The table lists the net spin moments per atom of 9 crystals of three elements, calculated with PW91 in SIESTA. Relaxation of the structures had been carried out beforehand with PBE. The mean atomic mass follows directly from the formula of each crystal and is not a calculated result.

```
crystal          structure  net moment per atom (μB)  mean atomic mass (u)
NaCrO2                C2/m                      0.00                  26.7
CrFeO3                 R32                      0.00                  31.2
Zn2CuO3               Imm2                      0.00                  40.4
SrRuO3    cubic perovskite                      0.38                  47.3
TiAlCo2             P4/mmm                      0.22                  48.2
Sr2RuO4             I4/mmm                      0.04                  48.6
TiCoCu2               Pmmm                      0.11                  58.5
Ta2GaFe3          P6_3/mmc                      0.79                  99.9
FeNiPt2             P4/mmm                      1.22                 126.2
```

On the whole, the mean atomic mass is higher where the net spin moment per atom is larger, although the tendency is not strict. One departure from this is found for SrRuO3 compared with Sr2RuO4. The net spin moment per atom is larger for SrRuO3 (0.38 μB against 0.04 μB), but the mean atomic mass is lower (47.3 u against 48.6 u).